The density and volume per atom shown below were computed for 8 crystals that contain tin using PBE in the unnamed code. The column for mean atomic mass is derived from the chemical formula rather than from the calculations.

| crystal | structure | density (g/cm³) | volume per atom (Å³) | mean atomic mass (u) |
|---|---|---|---|---|
| WSn3 | Cu3Au type | 10.1 | 22.3 | 134.99 |
| CuSn4 | I4/m | 7.3 | 24.6 | 107.68 |
| SnTe | CsCl type | 7.1 | 28.9 | 123.16 |
| SnAs3 | Cu3Au type | 6.6 | 21.5 | 85.87 |
| Sn3Te2 | P4/nmm | 6.5 | 31.4 | 122.27 |
| GeSn2Te4 | R-3m | 6.3 | 31.0 | 117.21 |
| Si6Sn | P6/m | 3.9 | 17.4 | 41.03 |
| BeSn2S3 | C2/m | 3.9 | 24.2 | 57.10 |

A higher density generally goes along with a higher mean atomic mass in this set. An example of an exception is provided by CuSn4 and Sn3Te2. The density is higher for CuSn4 (7.3 g/cm³) than for Sn3Te2 (6.5 g/cm³), but the mean atomic mass is lower for CuSn4, at 107.68 u against 122.27 u. Density is the mean atomic mass divided by the volume per atom, so heavier atoms can be offset by a larger volume. This is what happens for Sn3Te2, whose volume per atom is 31.4 Å³, compared with 24.6 Å³ for CuSn4, making Sn3Te2 the less dense crystal.